I calculated the maximum gap near the Fermi level and maximum atomic spin moment of 6 point defects in crystals that contain oxygen with AM05 in VASP 6.6.1. The results are in the table. Structure relaxation was done earlier, with LDA.

| crystal | crystal structure | defect | max. gap near the Fermi level (eV) | max. spin moment of an atom (μB) |
|---|---|---|---|---|
| Ta2O5 | Cmmm | 5% N | 1.28 | 0.4 |
| BaSrTi2O6 | Cm | Ti vacancy (site 1 of 2), cell of 29 atoms | 1.71 | 0.6 |
| SrO | rock salt | N-doped, cell of 32 atoms | 2.29 | 0.5 |
| Al3GaO6 | R3 | Sn-doped, cell of 40 atoms | 3.60 | 0.3 |
| Ba3TiO5 | I4/mcm | Ti vacancy, cell of 35 atoms | 3.00 | 0.5 |
| NaLiNb2O6 | R3 | Li-on-Nb antisite (site 1 of 2), cell of 40 atoms | 2.93 | 0.7 |

The Li-on-Nb antisite in NaLiNb2O6 has the largest maximum atomic spin moment in the table (0.7 μB). The smallest maximum atomic spin moment belongs to Sn-doped Al3GaO6 (0.3 μB). Sorting by maximum atomic spin moment does not sort the maximum gap near the Fermi level in any recognizable way.